# Calculated density of states near the Fermi level and defect formation energy of point defects in crystals that contain ruthenium

This table contains density of states near the Fermi level and defect formation energy of 9 point defects in crystals that contain ruthenium. The values come from PBE calculations run in VASP 6.6.1.

```
crystal    crystal structure                                             defect  DOS within 0.4 eV of the Fermi level (states/eV per atom)  defect formation energy (eV)
LuRu2Si2              I4/mmm                       Lu vacancy, cell of 24 atoms                                                      0.503                          4.60
TaRu3             Cu3Au type                       Ru vacancy, cell of 31 atoms                                                      1.117                          2.39
RuSi               CsCl type                   H interstitial, cell of 33 atoms                                                      0.194                          1.79
PdRuSi4                 R-3m        Si vacancy (10-fold site), cell of 23 atoms                                                      0.443                          1.28
RuO2                P4_2/mnm                   C interstitial, cell of 25 atoms                                                      0.526                          3.25
Pt4Ru                 I4/mmm                Pt-on-Ru antisite, cell of 25 atoms                                                      1.357                          0.15
TiIr2RuO8               Pmmm  Ru-on-Ir antisite (site 1 of 2), cell of 24 atoms                                                      0.525                         -0.89
LaRuSi                P4/nmm                  Si interstitial, cell of 25 atoms                                                      0.631                          1.44
IrRu                  P4/mmm                       Ir vacancy, cell of 31 atoms                                                      1.059                          2.81
```

No clear relation between defect formation energy and density of states near the Fermi level is seen in this table. Mean density of states near the Fermi level: 0.443 states/eV per atom for the 4 crystals that contain silicon, 0.917 states/eV per atom for the remaining ones. The Pt-on-Ru antisite in Pt4Ru has the highest density of states near the Fermi level, at 1.357 states/eV per atom. The H interstitial in RuSi has the lowest, at 0.194 states/eV per atom.

Defect energies are for neutral defects, with atoms exchanged against the pure elements.